Crystals that contain bromine and their calculated Young's modulus and volume per atom

Calculations with SevenNet-0+D3(BJ) in SevenNet 0.13.0 give the Young's modulus and volume per atom listed below for 10 crystals that contain bromine.

```
crystal,Young's modulus (GPa),volume per atom (Å³)
TaSbBr8 (P2/m),16,31.4
CaHfBr6 (Pmma),27,27.5
ZnCdBr4 (C2/m),23,27.3
BeBr2 (Ibam),25,26.3
Mg2Br3Cl (P2/m),24,25.8
BeBrCl (Ima2),18,24.8
Ti2IBrN2 (Pmm2),62,19.0
Hf2Ti2Br3N4Cl (Pm),62,18.9
HfTiBrN2Cl (Pm),62,18.6
Sc2H3Br3 (R32),69,16.5
```

The Young's modulus broadly runs against the volume per atom: where the volume per atom is larger, the Young's modulus is mostly lower. An exception is found in CaHfBr6 and BeBrCl: although the volume per atom of CaHfBr6 is larger (27.5 Å³ against 24.8 Å³), its Young's modulus is higher than that of BeBrCl (27 GPa against 18 GPa). The Young's modulus ranges from 16 GPa for TaSbBr8 to 69 GPa for Sc2H3Br3. For the 3 crystals that contain titanium, the Young's modulus averages 62 GPa. The other crystals average 29 GPa.